We calculated the band gap on the k-point mesh and formation energy of 8 crystals of space group Cmmm that contain fluorine with PBE+U, running the calculations in VASP 6.6.1. The table gathers the results. Zero stands for any gap under 0.1 eV.

| crystal | gap on the k-point mesh (eV) | formation energy (eV/atom) |
|---|---|---|
| KV2F7 | 2.77 | −3.205 |
| Li5VF8 | 2.54 | −3.175 |
| Li5CoOF5 | 1.09 | −2.838 |
| Cs2RbCrF7 | 0.73 | −2.970 |
| NaCrCu4F12 | 0.00 | −2.198 |
| TlCo5F12 | 0.00 | −2.273 |
| Ni2Cu3AgF12 | 0.00 | −1.915 |
| K4MnCu3F12 | 0.00 | −2.545 |

- For formation energy, the table runs from −3.205 eV/atom for KV2F7 up to −1.915 eV/atom for Ni2Cu3AgF12.
- A crystal with a higher formation energy will, more often than not, have a smaller band gap on the k-point mesh.
- Li5CoOF5 and Cs2RbCrF7 run against this tendency. Li5CoOF5 has the higher formation energy of the two (−2.838 eV/atom and −2.970 eV/atom), while its band gap on the k-point mesh is larger (1.09 eV and 0.73 eV).
- If we take only the crystals that contain copper, there are 3 of them, and their mean formation energy is −2.219 eV/atom. The remaining ones come to −2.892 eV/atom.